**Notes on electron affinity, minimum direct gap and ionisation energy in films with (110) faces**

Table of electron affinity, minimum direct gap and ionisation energy, calculated with LDA in GPAW 26.7.0 with local orbitals, covering 7 films with (110) faces. All crystal structures had first been relaxed with PBEsol.

| crystal | crystal structure | film | electron affinity (eV) | minimum direct gap (eV) | ionisation energy (eV) |
|---|---|---|---|---|---|
| Hg5Se2S3(110) | – | 10 Å, Se at the surface | 5.1 | 0.36 | 5.41 |
| HgS(110) | – | 10 Å, S at the surface | 5.3 | 0.45 | 5.71 |
| CdO(110) | zinc blende | 5.4 Å | 5.2 | 0.78 | 5.97 |
| Ga2SbAs(110) | – | 8 Å, Sb at the surface | 4.0 | 0.87 | 4.47 |
| GaAs(110) | – | 8 Å, As at the surface | 4.1 | 1.26 | 5.12 |
| Ga2AsP(110) | – | 8 Å, P at the surface | 4.3 | 1.33 | 5.37 |
| CdS(110) | zinc blende | 8.3 Å | 4.7 | 1.58 | 6.25 |

On the whole, crystals with a higher ionisation energy also have a larger electron affinity, though not without exception. CdS(110) goes against this: its ionisation energy is higher than that of HgS(110) (6.25 eV against 5.71 eV), yet its electron affinity of 4.7 eV is smaller than the 5.3 eV of HgS(110).